Crystals of three elements: elastic constant C44 and c-axis product of resistivity and mean free path

So we have 12 crystals of three elements. For each, the table shows the elastic constant C44 and c-axis product of resistivity and mean free path, calculated with r2SCAN. The code was the unnamed code.

```json
[
  {"crystal": "NbAl2Ir", "structure": "P4/mmm", "C44 (GPa)": 115, "c-axis product of resistivity and mean free path (×10⁻¹⁶ Ω m²)": 20.85},
  {"crystal": "Mo2SbP", "structure": "P-6m2", "C44 (GPa)": 148, "c-axis product of resistivity and mean free path (×10⁻¹⁶ Ω m²)": 8.17},
  {"crystal": "Ta2NbC3", "structure": "I4/mmm", "C44 (GPa)": 192, "c-axis product of resistivity and mean free path (×10⁻¹⁶ Ω m²)": 21.53},
  {"crystal": "CuAg2Sn", "structure": "I-4m2", "C44 (GPa)": 34, "c-axis product of resistivity and mean free path (×10⁻¹⁶ Ω m²)": 15.20},
  {"crystal": "Al3CoRh", "structure": "P3m1", "C44 (GPa)": 72, "c-axis product of resistivity and mean free path (×10⁻¹⁶ Ω m²)": 11.12},
  {"crystal": "Ta3AlRu2", "structure": "P4/mmm", "C44 (GPa)": 87, "c-axis product of resistivity and mean free path (×10⁻¹⁶ Ω m²)": 52.82},
  {"crystal": "NbMoN", "structure": "P3m1", "C44 (GPa)": 73, "c-axis product of resistivity and mean free path (×10⁻¹⁶ Ω m²)": 5.96},
  {"crystal": "WMoB", "structure": "P3m1", "C44 (GPa)": 170, "c-axis product of resistivity and mean free path (×10⁻¹⁶ Ω m²)": 7.81},
  {"crystal": "AlCuAg2", "structure": "I-4m2", "C44 (GPa)": 55, "c-axis product of resistivity and mean free path (×10⁻¹⁶ Ω m²)": 10.01},
  {"crystal": "Cu2AgIr", "structure": "P4/mmm", "C44 (GPa)": 103, "c-axis product of resistivity and mean free path (×10⁻¹⁶ Ω m²)": 7.78},
  {"crystal": "NiAgIr2", "structure": "P4/mmm", "C44 (GPa)": 110, "c-axis product of resistivity and mean free path (×10⁻¹⁶ Ω m²)": 6.12},
  {"crystal": "Ti2TaRu3", "structure": "P4/mmm", "C44 (GPa)": 95, "c-axis product of resistivity and mean free path (×10⁻¹⁶ Ω m²)": 20.38}
]
```

Which crystal has the highest elastic constant C44? That's Ta2NbC3, at 192 GPa. The lowest belongs to CuAg2Sn, at 34 GPa. What about the c-axis product of resistivity and mean free path and the elastic constant C44? In this table I don't see a clear link between them. There are 3 crystals here that contain copper. On average their elastic constant C44 is 64 GPa, against 118 GPa for the remaining ones. Here's a pair worth a look. C-axis product of resistivity and mean free path: 7.81 ×10⁻¹⁶ Ω m² for WMoB, 7.78 ×10⁻¹⁶ Ω m² for Cu2AgIr. Close. Elastic constant C44: 170 GPa and 103 GPa. Not close.